Listed below are the volume per atom and transverse speed of sound of 10 crystals that contain tantalum. All values were calculated with PET-MAD-S 1.6 using UPET.

```json
[
  {"crystal": "Zr3Ta5Si8 (Pm)", "volume per atom (Å³)": 15.9, "transverse speed of sound (km/s)": 3.4},
  {"crystal": "TiTaCN (P4/mmm)", "volume per atom (Å³)": 10.4, "transverse speed of sound (km/s)": 4.0},
  {"crystal": "TaW3C2N2 (Cm)", "volume per atom (Å³)": 10.5, "transverse speed of sound (km/s)": 3.5},
  {"crystal": "TaNbN2 (P-3m1)", "volume per atom (Å³)": 10.7, "transverse speed of sound (km/s)": 4.0},
  {"crystal": "Ta2W2Mo (I4mm)", "volume per atom (Å³)": 16.6, "transverse speed of sound (km/s)": 2.2},
  {"crystal": "TaNbO3 (Cm)", "volume per atom (Å³)": 11.5, "transverse speed of sound (km/s)": 3.3},
  {"crystal": "TaMo2N3 (R32)", "volume per atom (Å³)": 10.3, "transverse speed of sound (km/s)": 3.3},
  {"crystal": "TaRuGe (P4/nmm)", "volume per atom (Å³)": 16.0, "transverse speed of sound (km/s)": 2.8},
  {"crystal": "HfTaC2 (Pm)", "volume per atom (Å³)": 11.7, "transverse speed of sound (km/s)": 3.4},
  {"crystal": "TaNb3Si3Ge (Pm)", "volume per atom (Å³)": 16.3, "transverse speed of sound (km/s)": 3.0}
]
```

A tendency is seen for the volume per atom to be smaller in crystals whose transverse speed of sound is higher. TaNbN2 does not follow this tendency. Compared with TaMo2N3, it has the higher transverse speed of sound (4.0 km/s against 3.3 km/s), but the larger volume per atom (10.7 Å³ against 10.3 Å³). Zr3Ta5Si8 is also an exception. Although a higher transverse speed of sound is recorded for Zr3Ta5Si8 than for TaNbO3 (3.4 km/s vs. 3.3 km/s), a larger volume per atom is obtained for it (15.9 Å³ vs. 11.5 Å³). For the 4 crystals that contain nitrogen, the transverse speed of sound averages 3.7 km/s. The remaining crystals average 3.0 km/s.